Ionisation energy, minimum direct gap and electron affinity computed for a set of films with (0001) faces

What follows are 11 films with (0001) faces with their ionisation energy, minimum direct gap and electron affinity. Every value comes from our own LDA calculations in Quantum ESPRESSO. Keep in mind that the geometries were taken from a PBE relaxation done beforehand.

```
crystal,crystal structure,film,ionisation energy (eV),minimum direct gap (eV),electron affinity (eV)
Ga2O3(0001),R-3c,9.1 Å,7.2,2.6,4.644
Ge3N4(0001),P6_3/m,7.8 Å,6.3,0.6,5.681
GeO2(0001),P3_121,11.6 Å,8.6,3.4,5.477
Al2O3(0001),R-3c,6.6 Å,7.3,4.9,2.429
In2O3(0001),R-3c,9.8 Å,6.8,1.2,5.574
Al5In2N7(0001),–,"15 Å, In at the surface",3.0,0.5,2.585
SiGe(0001),R-3m,"19.4 Å, H-capped",4.7,0.8,3.972
AlN(0001),–,"15 Å, Al at the surface",5.5,3.3,2.302
Ge15P2N18(0001),–,"8 Å, P at the surface",6.0,0.9,5.082
Ge15Sb2N18(0001),–,"8 Å, Sb at the surface",5.4,0.7,4.651
Ge15As2N18(0001),–,"8 Å, As at the surface",5.8,0.9,4.922
```

There is a rough trend in the table: a higher ionisation energy mostly comes with a larger minimum direct gap. An exception to watch for is Ge3N4(0001). Its ionisation energy of 6.3 eV is above the 5.5 eV of AlN(0001), and still its minimum direct gap (0.6 eV) is smaller than that of AlN(0001) (3.3 eV). The highest ionisation energy belongs to GeO2(0001), with 8.6 eV, and the lowest ionisation energy to Al5In2N7(0001), with 3.0 eV.